### Table of defect formation energy, maximum shift of a host atom and outward shift of the neighbours for point defects in crystals that contain yttrium

For 15 point defects in crystals that contain yttrium, the defect formation energy, maximum shift of a host atom and outward shift of the neighbours were calculated with SevenNet-l3i5 in SevenNet 0.13.0 and collected in the table below.

\begin{tabular}{lrrrrr}
\hline
crystal & crystal structure & defect & defect formation energy (eV) & max. shift of a host atom (Å) & mean outward shift of neighbours (Å) \\
\hline
YNbO4 & P2/c & Nb vacancy, cell of 23 atoms & 16.08 & 0.651 & 0.21 \\
La5YO9 & P3m1 & La vacancy (site 4 of 5), cell of 44 atoms & 11.33 & 1.292 & 0.41 \\
Y2O3 & P-3m1 & O vacancy (4-fold site), cell of 29 atoms & 6.86 & 0.100 & -0.05 \\
LaYO3 & P3m1 & O vacancy (4-fold site), cell of 29 atoms & 6.52 & 0.082 & -0.01 \\
LaYCu2Sb4 & P4mm & La vacancy, cell of 31 atoms & 3.76 & 0.220 & -0.07 \\
Y3Pd4 & R-3 & Y-on-Pd antisite (site 2 of 3), cell of 28 atoms & 3.23 & 0.481 & 0.28 \\
YScN2 & P4/mmm & N vacancy (next to 4 Sc and 2 Y), cell of 31 atoms & 2.92 & 0.190 & 0.13 \\
NaYS2 & R-3m & Na vacancy, cell of 27 atoms & 2.50 & 0.054 & 0.05 \\
LuYAl2O6 & Imm2 & Lu-on-Al antisite, cell of 40 atoms & 0.70 & 0.224 & 0.17 \\
YSc2N3 & P2/m & Y-on-Sc antisite (site 1 of 3), cell of 24 atoms & 0.44 & 0.070 & 0.06 \\
YRh2 & cubic Laves & Y-on-Rh antisite, cell of 24 atoms & 0.30 & 0.147 & 0.01 \\
YCu4Au & F-43m & Au-on-Cu antisite, cell of 24 atoms & -0.26 & 0.089 & 0.07 \\
YAu & CsCl type & Au-on-Y antisite, cell of 32 atoms & -1.08 & 0.252 & 0.15 \\
Y2Te2S & – & S-on-Te antisite, sheet, cell of 35 atoms & -1.16 & 0.056 & -0.05 \\
YSc2AlN4 & C2/m & Y-on-Al antisite, cell of 32 atoms & -1.40 & 0.168 & 0.15 \\
\hline
\end{tabular}

The largest maximum shift of a host atom in the table belonged to the La vacancy in La5YO9 (1.292 Å), the smallest to the Na vacancy in NaYS2 (0.054 Å). In most pairs of crystals, the one with the larger outward shift of the neighbours also had the larger maximum shift of a host atom.

Not every pair followed it. The Y-on-Sc antisite in YSc2N3 had a larger outward shift of the neighbours than the La vacancy in LaYCu2Sb4 (0.06 Å against -0.07 Å), but a maximum shift of a host atom of 0.070 Å, which was smaller than the 0.220 Å of the La vacancy in LaYCu2Sb4. The 3 crystals that contain lanthanum averaged 0.531 Å in maximum shift of a host atom, while all other crystals averaged 0.207 Å.

Each defect was neutral, and its energy was referenced to the pure elements with which atoms were exchanged.